Here are 14 point defects in crystals that contain silicon. We calculated their substitution energy and maximum gap near the Fermi level with LDA, using VASP 6.6.1.

```
crystal	crystal structure	defect	substitution energy (eV)	max. gap near the Fermi level (eV)
SiO2	P4_2/mnm	Zn-doped, cell of 24 atoms	8.1	5.43
MgSiO3	R-3	Au-doped, cell of 70 atoms	8.7	3.53
Mg2SiGeN4	Pc	S-doped, cell of 32 atoms	3.4	2.63
SnSiO4	Cmmm	In-doped, cell of 24 atoms	2.1	2.46
Si3N4	P31c	Ce-doped, cell of 28 atoms	2.8	1.85
Si5GeN8	I-4	Sb-doped, cell of 28 atoms	5.6	1.53
SiC	zinc blende	B-doped, cell of 54 atoms	2.5	1.26
TiSi3C4	P3m1	P-doped, cell of 32 atoms	0.6	0.98
HfSiC2	R3m	P-doped, cell of 28 atoms	-0.9	0.97
Si4Ge5Sn	I-4	Ga-doped, cell of 30 atoms	0.2	0.37
SiGe	Pmm2	As-doped, cell of 24 atoms	0.5	0.36
Y2Ni2SiTe	R3m	La-doped, cell of 24 atoms	0.5	0.36
Zr3Si5C8	P-4	Sb-doped, cell of 32 atoms	2.3	0.30
Si3Ge	P3m1	Mg-doped, cell of 36 atoms	1.8	0.23
```

Now compare the substitution energy with the maximum gap near the Fermi level. A higher substitution energy mostly comes with a larger maximum gap near the Fermi level. The trend isn't perfect. Compare Mg-doped Si3Ge with P-doped HfSiC2. Substitution energy: 1.8 eV and -0.9 eV. Maximum gap near the Fermi level: 0.23 eV and 0.97 eV. So Mg-doped Si3Ge has the higher substitution energy, but its maximum gap near the Fermi level is smaller. Mean substitution energy: 6.3 eV for the 3 crystals that contain oxygen, 1.8 eV for the others. We treat neutral defects only. Atoms are exchanged with the pure elements when we compute the energies.